## The densities of crystals that contain scandium

The table below gives the densities of 10 crystals that contain scandium, calculated with PBE in VASP. The mean atomic mass follows from the formula of each crystal and was not calculated.

<table>
<tr><th>crystal</th><th>mean atomic mass (u)</th><th>density (g/cm³)</th></tr>
<tr><td>Sr2ScI5 (P4/mmm)</td><td>106.84</td><td>4.93</td></tr>
<tr><td>Sc4Mo (Im-3m)</td><td>55.15</td><td>3.55</td></tr>
<tr><td>LiSc3 (P-6m2)</td><td>35.45</td><td>2.48</td></tr>
<tr><td>Sc3C (P-6m2)</td><td>36.72</td><td>3.13</td></tr>
<tr><td>Sc3AuB (P6_3/mmc)</td><td>68.53</td><td>6.12</td></tr>
<tr><td>Sc7As (P4/mmm)</td><td>48.70</td><td>3.58</td></tr>
<tr><td>ScSbS3 (P-6m2)</td><td>52.58</td><td>3.75</td></tr>
<tr><td>ScAl3 (Amm2)</td><td>31.48</td><td>3.02</td></tr>
<tr><td>ScAl2P3 (P-4m2)</td><td>31.97</td><td>3.17</td></tr>
<tr><td>Sc4Hf (Pm-3m)</td><td>71.66</td><td>4.73</td></tr>
</table>

Of all the crystals listed, Sc3AuB has the highest density (6.12 g/cm³) and LiSc3 the lowest (2.48 g/cm³). In most cases, going to a crystal with a higher density also brings a higher mean atomic mass. Sc3AuB and Sr2ScI5 run against this: Sc3AuB has the higher density (6.12 g/cm³ against 4.93 g/cm³), yet its mean atomic mass is lower (68.53 u against 106.84 u). Although the atoms of Sr2ScI5 are heavier than those of Sc3AuB, Sr2ScI5 is the less dense of the two. This comes from the volume per atom: 36.0 Å³ for Sr2ScI5 against 18.6 Å³ for Sc3AuB. Since density is mass per volume, the larger volume outweighs the larger mass.

With PBE, calculated volumes usually come out slightly above measured ones. The densities are therefore slightly too low.